**On the maximum shift of a host atom, outward shift of the neighbours and defect formation energy of point defects in crystals that contain antimony**

Listed below are the maximum shift of a host atom, outward shift of the neighbours and defect formation energy of 9 point defects in crystals that contain antimony, each of them calculated at the PET-OMAD-S level with UPET.

| crystal | crystal structure | defect | max. shift of a host atom (Å) | mean outward shift of neighbours (Å) | defect formation energy (eV) |
|---|---|---|---|---|---|
| In3SbAsP | Pm | As-on-In antisite (site 1 of 6), cell of 24 atoms | 0.1 | −0.038 | 1.17 |
| In3Sb2As | P3m1 | Sb-on-As antisite, cell of 24 atoms | 0.2 | 0.115 | 0.15 |
| Sb4Te3Se3 | Cm | Se vacancy (site 3 of 3), cell of 29 atoms | 0.2 | −0.049 | 1.67 |
| LiSbSe2 | R-3m | Sb vacancy, cell of 27 atoms | 0.2 | 0.193 | 1.70 |
| Sr3Zn4Sb4 | Immm | Sr vacancy (17-fold site), cell of 32 atoms | 0.3 | −0.068 | 2.02 |
| Al5Sb2As2P | Cm | Sb-on-Al antisite (next to 3 As and 1 Sb), cell of 30 atoms | 0.3 | 0.220 | 1.88 |
| AlGa2InSb4 | Pmm2 | Ga vacancy (site 2 of 2), −1.6% biaxial strain in the (001) plane, cell of 31 atoms | 0.5 | −0.420 | 1.87 |
| AlBSbAs | P1 | Al vacancy (site 3 of 4), cell of 47 atoms | 0.6 | −0.333 | 1.76 |
| AlGaInSb2P | C222_1 | P vacancy, cell of 23 atoms | 0.9 | −0.128 | 2.50 |

Looking across the table, the defect formation energy is mostly higher where the maximum shift of a host atom is larger, even if this does not hold for every pair of crystals. An exception can be seen in the Al vacancy in AlBSbAs compared with the Sr vacancy in Sr3Zn4Sb4, since the Al vacancy in AlBSbAs has a larger maximum shift of a host atom (0.6 Å as opposed to 0.3 Å) but a lower defect formation energy (1.76 eV as opposed to 2.02 eV).

The defect energies are those of neutral defects, with atoms exchanged with the pure elements.